# Table of substitution energy, change in volume per atom and distance to the site's neighbours for point defects in crystals that contain nitrogen

Here the calculated substitution energy, change in volume per atom and distance to the site's neighbours are shown for 9 point defects in crystals that contain nitrogen. The values come from MACE-MPA-0 calculations carried out in MACE.

| crystal | crystal structure | defect | substitution energy (eV) | change in volume (%) | mean distance to neighbours (Å) |
|---|---|---|---|---|---|
| Sc3TiN4 | Pm-3m | Pb-doped, cell of 32 atoms | 5.8 | 3.7 | 2.4467 |
| TaNb2N3 | Cm | S-doped, cell of 36 atoms | 2.4 | 2.3 | 2.3645 |
| Hf3N4 | I-43d | Mg-doped, cell of 56 atoms | 3.5 | −0.1 | 2.3620 |
| Zr2HfNbN4 | P-6m2 | C-doped, cell of 32 atoms | 1.6 | 0.5 | 2.2584 |
| Sc2GaN3 | Immm | C-doped, cell of 30 atoms | 2.8 | 1.3 | 2.2444 |
| GaN | wurtzite | In-doped, cell of 36 atoms | 1.4 | 1.7 | 2.1254 |
| Ca4GeN4 | P2_1/c | Al-doped, cell of 36 atoms | −1.2 | 0.1 | 1.9394 |
| GaInSbN | R3m | Co-doped, cell of 28 atoms | 0.4 | −3.4 | 1.8086 |
| BN | zinc blende | O-doped, cell of 54 atoms | −0.5 | 0.0 | 1.6610 |

Of the crystals in the table, Pb-doped Sc3TiN4 has the highest substitution energy, at 5.8 eV, and Al-doped Ca4GeN4 has the lowest, at −1.2 eV. The substitution energy mostly follows the distance to the site's neighbours, so that a larger distance to the site's neighbours tends to come with a higher substitution energy. One exception is S-doped TaNb2N3 compared with Mg-doped Hf3N4: its distance to the site's neighbours is larger, 2.3645 Å against 2.3620 Å, but its substitution energy of 2.4 eV is lower than the 3.5 eV of Mg-doped Hf3N4. All defects considered here are neutral. Their energies refer to atoms exchanged with the pure elements.